## Values of maximum atomic spin moment, density and volume per atom in a set of crystals that contain nickel

The table lists the maximum atomic spin moment, density and volume per atom of 16 crystals that contain nickel, calculated with LDA in SIESTA 5.4.2.

| crystal | max. spin moment of an atom (μB) | density (g/cm³) | volume per atom (Å³) |
|---|---|---|---|
| MnNiSb (half-Heusler) | 3.694 | 8.2 | 15.967 |
| Ni3Pt2 (C2/m) | 0.623 | 15.6 | 12.088 |
| Ni2CuAg (F-43m) | 0.135 | 10.2 | 11.755 |
| CoNi2Pt (P2/m) | 1.528 | 13.5 | 11.394 |
| Fe2NiIr (P2/m) | 2.213 | 13.3 | 11.298 |
| MnNiAs2O6 (R3m) | 2.733 | 5.3 | 11.256 |
| Co5Ni2Si2Ge2 (P3m1) | 0.002 | 8.3 | 11.130 |
| Co4NiCu2Pt (P2/m) | 1.578 | 11.6 | 11.004 |
| Co4NiCu2Ir (P2/m) | 1.520 | 11.7 | 10.855 |
| Fe4Co3Ni (Cmmm) | 2.621 | 9.0 | 10.590 |
| FeNi (Pmmn) | 2.325 | 9.2 | 10.388 |
| NiF2 (rutile) | 1.513 | 5.2 | 10.363 |
| CoNi (WC type) | 1.562 | 9.7 | 10.037 |
| CoNi (P4/nmm) | 1.516 | 9.8 | 10.006 |
| MnNi3 (P-6m2) | 0.381 | 9.6 | 9.996 |
| NiO (R-3m) | 1.125 | 7.4 | 8.412 |

Of all entries, MnNiSb has the largest maximum atomic spin moment, at 3.694 μB, and Co5Ni2Si2Ge2 the smallest maximum atomic spin moment, at 0.002 μB. Knowing the volume per atom of a crystal here says little about its maximum atomic spin moment. Averaged over the 3 crystals that contain iron, the maximum atomic spin moment is 2.386 μB, against 1.378 μB for the rest.